I calculated the mean nearest-neighbour distance, density, net spin moment per atom and formation energy of 8 crystals of space group Pmm2 with PBEsol, using the unnamed plane-wave code, and the values are collected in the table below.

| crystal | mean nearest-neighbour distance (Å) | density (g/cm³) | net moment per atom (μB) | formation energy (eV/atom) |
|---|---|---|---|---|
| InCuSn2O6 | 2.0028 | 6.133 | 0.022 | -1.19 |
| MnCoNiPt | 2.4729 | 12.435 | 1.497 | -0.06 |
| Ti2TaAl3Co6 | 2.4700 | 7.945 | 0.033 | -0.36 |
| MnFe2Ni5Pd4 | 2.5552 | 9.980 | 1.192 | -0.06 |
| TiTaAl3Co6Ni | 2.4615 | 8.308 | 0.284 | -0.33 |
| Ba2VCoO6 | 2.0204 | 6.508 | 0.298 | -2.34 |
| TaAl3Co6Ni2 | 2.4383 | 8.755 | 0.368 | -0.27 |
| Na4Mn4As3P | 2.5184 | 4.572 | 0.524 | -0.33 |

As far as I can see, formation energy and density tend to rise together here. I'd point out Na4Mn4As3P and Ba2VCoO6 as a counterexample. Na4Mn4As3P has a formation energy of -0.33 eV/atom and Ba2VCoO6 one of -2.34 eV/atom, while their densities are 4.572 g/cm³ and 6.508 g/cm³, so the density of Na4Mn4As3P is lower. I get the highest density for MnCoNiPt (12.435 g/cm³) and the lowest density for Na4Mn4As3P (4.572 g/cm³).